### Computed volume per atom, band gap and formation energy for crystals that contain bromine

This table gives calculated volume per atom, band gap and formation energy for 14 crystals that contain bromine. The calculations used PBEsol and were run in GPAW.

```
crystal	structure	volume per atom (Å³)	band gap (eV)	formation energy (eV/atom)
Sr2H2BrCl	P4mm	19.86	3.7	-1.576
Ag3Br2Cl	P-6m2	22.43	0.5	-0.363
AgBr	rock salt	22.94	0.5	-0.377
KTiPBr	R3m	23.40	0.0	-0.942
Na5Br2Cl3	Immm	23.55	4.2	-1.784
Hg2PBr	R3m	29.40	0.0	-0.159
Cs2Ca2BrCl5	Cmmm	31.57	5.0	-2.317
K2SnBr6	Fm-3m	32.33	1.0	-1.337
AgHgBr2	R3m	32.80	0.0	-0.243
PbBr2	rutile	37.34	2.3	-1.015
Cs3MnBr5	I4/mcm	38.36	2.6	-1.595
CsNaPb2Br6	P4/mmm	40.18	1.4	-1.246
CsPbIBr2	Imma	43.08	1.2	-1.330
Cs8BrN2Cl	F-43m	63.72	0.0	-0.192
```

There is a general tendency for the formation energy to be lower when the band gap is larger. The tendency does not hold for PbBr2 and K2SnBr6: PbBr2 has the larger band gap of the two, 2.3 eV against 1.0 eV, but its formation energy, -1.015 eV/atom, is higher than that of K2SnBr6, -1.337 eV/atom. Averaged over the 3 crystals that contain silver, the formation energy is -0.328 eV/atom. The remaining crystals give a mean of -1.227 eV/atom. At -0.159 eV/atom, Hg2PBr has the highest formation energy in the table, and Cs2Ca2BrCl5, at -2.317 eV/atom, has the lowest. It remains open, from calculations like these, whether each crystal can be made. Some of them exist only on paper.